### Calculated gap between filled and empty levels, substitution energy, change in volume per atom and distance to the site's neighbours of germanium-doped crystals that contain silicon

The table below gives the gap between filled and empty levels, substitution energy, change in volume per atom and distance to the site's neighbours for 9 germanium-doped crystals that contain silicon. All values were obtained from PBE calculations carried out in Quantum ESPRESSO.

| crystal | crystal structure | defect | gap between filled and empty levels (eV) | substitution energy (eV) | change in volume (%) | mean distance to neighbours (Å) |
|---|---|---|---|---|---|---|
| Hf3Si3N8 | R3 | Ge-doped, cell of 28 atoms | 0.2 | 4.3 | 5.3 | 2.325 |
| MgSiO3 | Imm2 | Ge-doped, cell of 30 atoms | 4.0 | 3.1 | 2.3 | 1.900 |
| Si3N4 | P31c | Ge-doped, cell of 28 atoms | 4.3 | 2.6 | 1.6 | 1.837 |
| ZrHfSi2O8 | I-4m2 | Ge-doped, cell of 36 atoms | 4.7 | 3.8 | 1.3 | 1.746 |
| Si2N2O | Cmc2_1 | Ge-doped, cell of 30 atoms | 4.6 | 2.8 | 1.3 | 1.818 |
| Si2PbC3 | Imm2 | Ge-doped, cell of 30 atoms | 0.8 | 1.3 | 1.0 | 2.002 |
| RuSi | P2_13 | Ge-doped, cell of 32 atoms | 0.2 | 0.8 | 0.6 | 2.756 |
| SiO2 | P4_12_12 | Ge-doped, cell of 24 atoms | 5.0 | 3.7 | 0.0 | 1.751 |
| HfSi2SnO8 | I-4m2 | Ge-doped, cell of 48 atoms | 2.1 | 1.7 | -1.1 | 2.195 |

- For the majority of entries, a crystal whose gap between filled and empty levels is larger than that of another has a smaller distance to the site's neighbours.
- This trend is not without exceptions. Ge-doped SiO2 has a larger gap between filled and empty levels than Ge-doped ZrHfSi2O8 (5.0 eV against 4.7 eV), yet its distance to the site's neighbours is larger (1.751 Å against 1.746 Å).
- The 5 crystals that contain oxygen have a mean gap between filled and empty levels of 4.1 eV, compared with 1.4 eV for the remaining crystals.

The defects are neutral, and their energies refer to atoms exchanged with the pure elements.